### Volume per atom and basal-plane lattice thermal conductivity at 300 K in a set of crystals of two elements

For 15 crystals of two elements, the volume per atom and basal-plane lattice thermal conductivity at 300 K were calculated with rev-vdW-DF2 using Quantum ESPRESSO 7.5, and the results are given below.

```json
[
  {"crystal": "InSe", "structure": "P-6m2", "volume per atom (Å³)": 29.90, "basal-plane lattice thermal conductivity at 300 K (W/(m K))": 9},
  {"crystal": "HfSe2", "structure": "CdI2 type", "volume per atom (Å³)": 24.93, "basal-plane lattice thermal conductivity at 300 K (W/(m K))": 10},
  {"crystal": "NiO2", "structure": "CdI2 type", "volume per atom (Å³)": 9.88, "basal-plane lattice thermal conductivity at 300 K (W/(m K))": 299},
  {"crystal": "SnS2", "structure": "CdI2 type", "volume per atom (Å³)": 23.08, "basal-plane lattice thermal conductivity at 300 K (W/(m K))": 13},
  {"crystal": "BS", "structure": "P-3m1", "volume per atom (Å³)": 13.88, "basal-plane lattice thermal conductivity at 300 K (W/(m K))": 204},
  {"crystal": "InSe", "structure": "R3m", "volume per atom (Å³)": 29.89, "basal-plane lattice thermal conductivity at 300 K (W/(m K))": 10},
  {"crystal": "BN", "structure": "P6_3/mmc", "volume per atom (Å³)": 8.96, "basal-plane lattice thermal conductivity at 300 K (W/(m K))": 340},
  {"crystal": "BN", "structure": "wurtzite", "volume per atom (Å³)": 5.95, "basal-plane lattice thermal conductivity at 300 K (W/(m K))": 671},
  {"crystal": "BTe", "structure": "P-3m1", "volume per atom (Å³)": 21.26, "basal-plane lattice thermal conductivity at 300 K (W/(m K))": 65},
  {"crystal": "ZnTe", "structure": "R-3m", "volume per atom (Å³)": 27.78, "basal-plane lattice thermal conductivity at 300 K (W/(m K))": 5},
  {"crystal": "MoSe2", "structure": "P6_3/mmc", "volume per atom (Å³)": 20.48, "basal-plane lattice thermal conductivity at 300 K (W/(m K))": 45},
  {"crystal": "BSe", "structure": "P-3m1", "volume per atom (Å³)": 16.44, "basal-plane lattice thermal conductivity at 300 K (W/(m K))": 104},
  {"crystal": "BeS", "structure": "P-3m1", "volume per atom (Å³)": 15.70, "basal-plane lattice thermal conductivity at 300 K (W/(m K))": 94},
  {"crystal": "WS2", "structure": "P6_3/mmc", "volume per atom (Å³)": 17.99, "basal-plane lattice thermal conductivity at 300 K (W/(m K))": 180},
  {"crystal": "MgTe", "structure": "R-3m", "volume per atom (Å³)": 33.12, "basal-plane lattice thermal conductivity at 300 K (W/(m K))": 8}
]
```

- The highest basal-plane lattice thermal conductivity at 300 K belongs to BN (wurtzite), at 671 W/(m K), while ZnTe has the lowest, at 5 W/(m K).
- As a tendency, the volume per atom decreases as the basal-plane lattice thermal conductivity at 300 K increases, so crystals with a higher basal-plane lattice thermal conductivity at 300 K mostly show a smaller volume per atom.
- InSe (P-6m2) and ZnTe break the pattern. The basal-plane lattice thermal conductivity at 300 K is 9 W/(m K) for InSe (P-6m2) and 5 W/(m K) for ZnTe, yet the volume per atom of InSe (P-6m2), 29.90 Å³, is larger than the 27.78 Å³ of ZnTe.
- On average, the basal-plane lattice thermal conductivity at 300 K is 277 W/(m K) for the 5 crystals that contain boron and 67 W/(m K) for the rest.
- Each step down the group in the series BS 204 W/(m K), BSe 104 W/(m K), BTe 65 W/(m K) leads to a lower basal-plane lattice thermal conductivity at 300 K.